### Calculated mean nearest-neighbour distance and density for crystals that contain nickel

We look at 18 crystals that contain nickel in this table. The mean nearest-neighbour distance and density were calculated with r2SCAN, using the unnamed plane-wave code. Mean atomic mass comes straight from the chemical formula, not from the calculations.

| crystal | mean nearest-neighbour distance (Å) | density (g/cm³) | mean atomic mass (u) |
|---|---|---|---|
| LuNi4P2 (P4_2/mnm) | 2.34 | 9.0 | 67 |
| Zn2NiPt (Pmmm) | 2.56 | 12.3 | 96 |
| NiO (R-3m) | 2.08 | 6.9 | 37 |
| LaGaNi2Si (I4mm) | 2.49 | 6.9 | 71 |
| Ni3Au3Sn2 (R-3m) | 2.60 | 12.9 | 126 |
| CoNiCu4Ag2 (Pm) | 2.54 | 9.4 | 73 |
| NiRu11 (Pmm2) | 2.61 | 12.2 | 98 |
| Ni3HgO4 (Pm-3n) | 1.99 | 8.9 | 55 |
| Al3NiRu (I4mm) | 2.51 | 6.1 | 48 |
| NiCu2Ag (P3m1) | 2.52 | 9.6 | 73 |
| NiAuSnSb (P3m1) | 2.64 | 10.4 | 124 |
| Ni3Sn (Pmmn) | 2.53 | 9.8 | 74 |
| MgNi3O4 (Pm-3n) | 1.92 | 6.0 | 33 |
| Ni3Cu3Sb2 (P-4m2) | 2.66 | 9.5 | 76 |
| Ni2PdPtSi3Ge (Pm) | 2.33 | 8.7 | 72 |
| Zr3Al3NiCu2 (P-62m) | 2.57 | 6.1 | 60 |
| NiMo2 (fluorite) | 2.48 | 8.9 | 84 |
| ZrNiP2 (P4/nmm) | 2.45 | 6.1 | 53 |

Ni3Cu3Sb2 has the largest mean nearest-neighbour distance in the table, at 2.66 Å. MgNi3O4 has the smallest mean nearest-neighbour distance, at 1.92 Å. Compare the mean atomic mass with the mean nearest-neighbour distance. On the whole, a higher mean atomic mass comes with a larger mean nearest-neighbour distance. NiMo2 and Zr3Al3NiCu2 break the pattern. NiMo2 has the higher mean atomic mass, at 84 u against 60 u. Its mean nearest-neighbour distance, 2.48 Å, is smaller than the 2.57 Å of Zr3Al3NiCu2.